Table of defect formation energy and gap between filled and empty levels for point defects in crystals that contain aluminium

Here we look at 15 point defects in crystals that contain aluminium. Their defect formation energy and gap between filled and empty levels were calculated with PBEsol in Quantum ESPRESSO and are given in the table.

```json
[
  {"crystal": "Al2PbS4", "crystal structure": "Cccm", "defect": "F interstitial, cell of 29 atoms", "defect formation energy (eV)": -1.41, "gap between filled and empty levels (eV)": 0.00},
  {"crystal": "GaAlP2", "crystal structure": "R3m", "defect": "Al-on-Ga antisite, cell of 28 atoms", "defect formation energy (eV)": -0.34, "gap between filled and empty levels (eV)": 1.46},
  {"crystal": "AlGa2As2P", "crystal structure": "I-4m2", "defect": "As-on-P antisite, cell of 30 atoms", "defect formation energy (eV)": 0.15, "gap between filled and empty levels (eV)": 1.23},
  {"crystal": "AlGa2InO6", "crystal structure": "R3", "defect": "In-on-Ga antisite (site 1 of 2), cell of 40 atoms", "defect formation energy (eV)": 1.22, "gap between filled and empty levels (eV)": 2.57},
  {"crystal": "ScAlIn2O6", "crystal structure": "R3", "defect": "Al-on-Sc antisite, cell of 40 atoms", "defect formation energy (eV)": 1.64, "gap between filled and empty levels (eV)": 2.47},
  {"crystal": "InAlSb2", "crystal structure": "P-4m2", "defect": "In-on-Sb antisite, cell of 32 atoms", "defect formation energy (eV)": 1.77, "gap between filled and empty levels (eV)": 0.00},
  {"crystal": "Al2GaIn2As5", "crystal structure": "R3m", "defect": "As-on-Al antisite (site 1 of 2), cell of 30 atoms", "defect formation energy (eV)": 2.02, "gap between filled and empty levels (eV)": 0.00},
  {"crystal": "AlGa5As4P2", "crystal structure": "Pm", "defect": "Al-on-P antisite (next to 1 Al and 3 Ga), cell of 24 atoms", "defect formation energy (eV)": 2.76, "gap between filled and empty levels (eV)": 0.00},
  {"crystal": "AlGa3As3P", "crystal structure": "R3m", "defect": "P vacancy, cell of 31 atoms", "defect formation energy (eV)": 3.00, "gap between filled and empty levels (eV)": 0.00},
  {"crystal": "Al4RuOs", "crystal structure": "C2/m", "defect": "Al vacancy (next to 9 Al, 3 Os and 2 Ru), cell of 35 atoms", "defect formation energy (eV)": 3.08, "gap between filled and empty levels (eV)": 0.00},
  {"crystal": "Al2BiSb", "crystal structure": "Pm", "defect": "Sb vacancy (site 1 of 3), cell of 23 atoms", "defect formation energy (eV)": 3.16, "gap between filled and empty levels (eV)": 0.00},
  {"crystal": "Al2Ga3SbAs4", "crystal structure": "R3m", "defect": "Al vacancy (next to 4 As), cell of 29 atoms", "defect formation energy (eV)": 3.55, "gap between filled and empty levels (eV)": 0.00},
  {"crystal": "MgAlInO4", "crystal structure": "Imma", "defect": "O vacancy (next to 2 Al, 1 In and 1 Mg), cell of 27 atoms", "defect formation energy (eV)": 5.14, "gap between filled and empty levels (eV)": 2.01},
  {"crystal": "AlGa2N3", "crystal structure": "P3m1", "defect": "Ga vacancy (site 2 of 4), cell of 47 atoms", "defect formation energy (eV)": 7.52, "gap between filled and empty levels (eV)": 0.09},
  {"crystal": "ScAlO3", "crystal structure": "R3c", "defect": "Al vacancy, cell of 39 atoms", "defect formation energy (eV)": 12.31, "gap between filled and empty levels (eV)": 0.04}
]
```

For these crystals, the gap between filled and empty levels and the defect formation energy seem to vary independently of each other. The highest defect formation energy belongs to the Al vacancy in ScAlO3 (12.31 eV). The lowest defect formation energy belongs to the F interstitial in Al2PbS4 (-1.41 eV). All defects are neutral, and their energies refer to atoms exchanged with the pure elements.